For 11 films that contain nickel I calculated the density of states near the Fermi level and work function with PBEsol, using SIESTA 5.4.2, and collected the results below. All structures come from an earlier relaxation with r2SCAN.

| crystal | crystal structure | film | DOS within 0.2 eV of the Fermi level (states/eV per atom) | work function (eV) |
|---|---|---|---|---|
| Ni3Sn(111) | Cu3Au type | 8.5 Å | 1.331 | 4.5 |
| Nb2Al3Ni(10-10) | P6_3/mmc | 13.3 Å | 0.577 | 3.9 |
| NiRuMo(001) | C2/m | 18.0 Å | 1.095 | 4.6 |
| YNiC2(010) | Amm2 | 9.0 Å | 0.430 | 4.0 |
| Co2NiSi6(11-20) | P-3m1 | 5.6 Å | 0.524 | 4.8 |
| NiS(11-20) | R3m | 14.1 Å | 0.430 | 5.3 |
| Ti2NiPtSi2(100) | Pmn2_1 | 7.4 Å | 0.799 | 4.3 |
| TiNiSiGe(100) | Pmn2_1 | 7.7 Å | 0.531 | 4.2 |
| CoNi2Si6(100) | I4/mmm | 7.6 Å | 0.257 | 4.9 |
| Ni3Sn3Bi(010) | Cm | 10.2 Å | 0.598 | 4.3 |
| LaNi2As2(101) | I4/mmm | 11.4 Å | 0.745 | 4.4 |

There is no clear trend linking density of states near the Fermi level to work function among these crystals.